# Computed mean nearest-neighbour distances of crystals that contain cobalt

The table summarizes the mean nearest-neighbour distances computed for 15 crystals that contain cobalt, using the PBE method as implemented in Quantum ESPRESSO. Mean atomic masses were obtained from the formulae rather than from the calculations.

```
crystal              mean nearest-neighbour distance (Å)  mean atomic mass (u)
SrCaCo2O4 (I4/mmm)                                2.0807                  38.7
MnCoP (P-62m)                                     2.2736                  48.3
LiCo2S4 (spinel)                                  2.2737                  36.1
Co2PtRuSi8 (R3m)                                  2.3422                  53.2
CoNi2Ru2Si10 (Imm2)                               2.3520                  44.0
CoAs2 (Pa-3)                                      2.3903                  69.6
Fe7Co (Cmmm)                                      2.4564                  56.2
Fe4Co3Ni (P4/mmm)                                 2.4603                  57.4
Co3Ni4Ag (P2/m)                                   2.4760                  64.9
Zr2CoP (P2_1/m)                                   2.4875                  68.1
TaCo3 (R-3m)                                      2.4892                  89.4
AlCo (R-3m)                                       2.4964                  43.0
Hf4Co7Ge6 (Im-3m)                                 2.5100                  91.9
CoAg (P-3m1)                                      2.5649                  83.4
CoPd (P4/mmm)                                     2.6593                  82.7
```

In most cases, the mean atomic mass is higher where the mean nearest-neighbour distance is larger. One counterexample is found in AlCo, whose mean nearest-neighbour distance is larger than that of CoAs2 (2.4964 Å against 2.3903 Å) while its mean atomic mass is lower (43.0 u against 69.6 u). The upper end of the mean nearest-neighbour distance range is occupied by CoPd (2.6593 Å) and the lower end by SrCaCo2O4 (2.0807 Å). Although the mean nearest-neighbour distances of Co3Ni4Ag and TaCo3 are almost equal, at 2.4760 Å and 2.4892 Å, their mean atomic masses differ markedly, at 64.9 u and 89.4 u.